Table of density of states near the Fermi level and degree of spin polarisation near the Fermi level, crystals that contain cerium

The table lists density of states near the Fermi level and degree of spin polarisation near the Fermi level for 9 crystals that contain cerium, calculated with PBE in GPAW 26.7.0. The crystal structures used here had been relaxed with PBEsol. Mean atomic mass is not a calculated result. It follows from the formula.

```
crystal       structure  DOS within 0.2 eV of the Fermi level (states/eV per atom)  mean atomic mass (u)  degree of spin polarisation (%)
CeAlSi           I4_1md                                                        2.0                    65                             72.2
CeIn3Cd2Rh        P-4m2                                                        1.3                   116                             56.8
CeLuMgGe2          Cmmm                                                        1.3                    97                             64.8
CeIn3Hg2Rh        P-4m2                                                        1.2                   141                             54.8
Ce2SbO2          I4/mmm                                                        2.0                    87                             93.5
CeMg2       cubic Laves                                                        3.0                    63                             68.8
CeNiAs         P6_3/mmc                                                        1.9                    91                             61.0
CeAlSn           I4_1md                                                        2.6                    95                             83.4
CeGa2Ni2         I4/mmm                                                        1.6                    79                             24.7
```

Density of states near the Fermi level and degree of spin polarisation near the Fermi level tend to rise together: where density of states near the Fermi level is higher, degree of spin polarisation near the Fermi level is usually higher. CeMg2 and Ce2SbO2 break the pattern. Density of states near the Fermi level: 3.0 states/eV per atom for CeMg2, 2.0 states/eV per atom for Ce2SbO2. Degree of spin polarisation near the Fermi level: 68.8 % for CeMg2, 93.5 % for Ce2SbO2, so the degree of spin polarisation near the Fermi level of CeMg2 is lower. Degree of spin polarisation near the Fermi level is highest for Ce2SbO2, at 93.5 %, and lowest for CeGa2Ni2, at 24.7 %.

Whether all of these crystals can be made is not settled by calculations of this kind. Some are known only on paper.